Calculations with HSE06 in the unnamed plane-wave code give the work function and density of states near the Fermi level shown here. The set holds 11 films that contain oxygen. Structure relaxation was done separately, with r2SCAN.

```
crystal        crystal structure    film  work function (eV)  DOS within 0.2 eV of the Fermi level (states/eV per atom)
Zr3O2(10-11)                R-3c  11.5 Å               2.811                                                        0.4
Mg2Sc6O(111)               Fm-3m  10.4 Å               3.938                                                        0.6
ZrO(10-10)                 P-62m  16.7 Å               3.675                                                        0.3
Ba6NO3F2(010)               C2/m   5.9 Å               2.129                                                        0.3
Sr2AlO4(001)              I4/mmm  18.7 Å               4.664                                                        0.8
Sc6In2O(111)               Fm-3m  10.3 Å               3.890                                                        0.9
TaMoO4(100)                 Cmmm  10.4 Å               4.102                                                        0.3
Ba2Cu3O5(100)               Cmmm   5.9 Å               3.624                                                        0.2
Cd5HgO6(010)                C2/m   5.0 Å               4.675                                                        0.2
MoGeO2(11-20)               R-3m   8.4 Å               3.601                                                        0.2
LaTiO3(100)                 Pnma   8.4 Å               2.831                                                        0.4
```

In this table, work function and density of states near the Fermi level show no clear relation. By work function, Sr2AlO4(001) and Cd5HgO6(010) are almost equal (4.664 eV and 4.675 eV). By density of states near the Fermi level, they are not: 0.8 states/eV per atom against 0.2 states/eV per atom.